**A table of crystals of 5 elements with their mean nearest-neighbour distance, bulk modulus, density and Young's modulus**

The table covers 17 crystals of 5 elements. Its columns give the mean nearest-neighbour distance, bulk modulus, density and Young's modulus, computed with SevenNet-0 in SevenNet 0.13.0.

| crystal | structure | mean nearest-neighbour distance (Å) | bulk modulus (GPa) | density (g/cm³) | Young's modulus (GPa) |
|---|---|---|---|---|---|
| K2In2TeSO2 | Pmm2 | 2.412 | 31 | 3.77 | 16 |
| Ba2Na4SrCaBi4 | C2/m | 3.256 | 22 | 5.36 | 25 |
| MgAg2GeSe2S2 | Fmm2 | 2.413 | 46 | 4.47 | 32 |
| Li2MgSnSe2S2 | Pc | 2.471 | 31 | 3.20 | 33 |
| YTlAgAuO4 | P3m1 | 2.129 | 93 | 8.01 | 54 |
| Y4NbBi2SbS14 | C2/m | 2.619 | 64 | 4.43 | 55 |
| Al2In2SbAs2P | Pmm2 | 2.533 | 55 | 4.50 | 58 |
| AlGaIn2As2P2 | Pm | 2.472 | 59 | 4.52 | 66 |
| Ti2TaPd3SiGe2 | Pm | 2.536 | 149 | 9.02 | 83 |
| Ti4Pb2ClO9F | Cm | 2.022 | 93 | 5.55 | 92 |
| Zn2CdGeSn2O8 | C2/m | 2.096 | 118 | 6.03 | 106 |
| HfTi2NbPb4O12 | Amm2 | 2.047 | 101 | 8.39 | 126 |
| Fe2CoNiPt3Rh | Pm | 2.599 | 190 | 14.23 | 157 |
| BaSrZrTiO6 | Pmm2 | 2.125 | 125 | 5.41 | 178 |
| YScAl2In2N6 | P3m1 | 2.228 | 182 | 5.97 | 181 |
| Sc4GaInBi2N8 | Cmmm | 2.250 | 184 | 7.25 | 220 |
| Ti2Ta2NbVC6 | Amm2 | 2.157 | 300 | 8.78 | 337 |

Here Young's modulus and bulk modulus mostly rise together. A higher Young's modulus usually comes with a higher bulk modulus. HfTi2NbPb4O12 and Ti2TaPd3SiGe2 break the pattern. With 126 GPa against 83 GPa, HfTi2NbPb4O12 has the higher Young's modulus. Its bulk modulus of 101 GPa is lower than the 149 GPa of Ti2TaPd3SiGe2. Ti2Ta2NbVC6 has the highest Young's modulus in the table, at 337 GPa. K2In2TeSO2 has the lowest Young's modulus, at 16 GPa. The mean Young's modulus is 34 GPa for the 4 crystals that contain sulfur, and 129 GPa for the rest.